The Poisson's ratio, transverse speed of sound and bulk modulus of 6 crystals that contain mercury in this table come from PET-OMAD-S calculations in UPET.

```
crystal        structure  Poisson's ratio  transverse speed of sound (km/s)  bulk modulus (GPa)
Ga2HgTe4           I-42m           0.3292                              1.42                  34
MgZn3Hg2S6            Cm           0.3508                              2.03                  65
ZnIn4HgS8          F-43m           0.3571                              2.06                  71
Mg2ZnCdHg2Te6       Pmm2           0.3606                              1.45                  40
Cd3Hg3TeSe2S3       P31m           0.3790                              1.44                  52
HgCdTe2           P6_3mc           0.3790                              1.22                  39
```

- The transverse speed of sound is highest for ZnIn4HgS8, at 2.06 km/s, and lowest for HgCdTe2, at 1.22 km/s.
- Crystals with a higher transverse speed of sound mostly have a higher bulk modulus as well.
- An exception: Ga2HgTe4 has a higher transverse speed of sound than HgCdTe2 (1.42 km/s against 1.22 km/s), while its bulk modulus is lower (34 GPa against 39 GPa).
- Averaged over the 3 crystals that contain zinc, the transverse speed of sound is 1.85 km/s. The remaining crystals average 1.36 km/s.
- Ga2HgTe4 and Cd3Hg3TeSe2S3 have nearly the same transverse speed of sound, 1.42 km/s and 1.44 km/s, but their bulk modulus differs clearly: 34 GPa against 52 GPa.